### Results for crystals that contain indium: effective hole mass and effective electron mass

The following 17 crystals that contain indium are shown with effective hole mass and effective electron mass. The calculations used LDA and were run in FLEUR. The structures were not relaxed with the method used here. They were relaxed with PBEsol first. Unlike the other values, the mean atomic mass follows directly from the formula.

| crystal | structure | hole mass (mₑ) | electron mass (mₑ) | mean atomic mass (u) |
|---|---|---|---|---|
| Al2InSb3 | P3m1 | 0.1 | 0.041 | 89.01 |
| InBr | Cmcm | 0.2 | 0.187 | 97.36 |
| Al2GaInN4 | P-42m | 0.5 | 0.214 | 36.82 |
| LaAlInN3 | P3m1 | 0.6 | 0.458 | 53.79 |
| Sc2Al2InN5 | R-3m | 0.6 | 0.534 | 32.87 |
| Sc2AlInN4 | I-4m2 | 0.7 | 0.460 | 35.97 |
| YAlInN3 | P3m1 | 0.7 | 0.424 | 45.45 |
| ScAlInN3 | P3m1 | 0.7 | 0.519 | 38.13 |
| SrLaInO4 | I4mm | 0.7 | 0.727 | 57.91 |
| Al3InN4 | P3m1 | 0.7 | 0.271 | 31.47 |
| La2ScInO6 | P2_1/c | 1.1 | 0.863 | 53.36 |
| ScInO3 | R32 | 1.4 | 0.351 | 41.55 |
| ScInN2 | I-42d | 1.6 | 0.460 | 46.95 |
| AlGaIn2O6 | R3 | 1.7 | 0.234 | 42.23 |
| ScZnInO4 | R3m | 2.0 | 0.261 | 41.31 |
| AlInO3 | R-3c | 2.0 | 0.283 | 37.96 |
| InCuO2 | P6_3/mmc | 2.6 | 0.495 | 52.59 |

The effective hole mass is largest for InCuO2 (2.6 mₑ) and smallest for Al2InSb3 (0.1 mₑ). The effective electron mass and the effective hole mass show no clear relation here. Crystals that contain oxygen, 7 of them, have a mean effective hole mass of 1.6 mₑ. The remaining ones have a mean of 0.6 mₑ.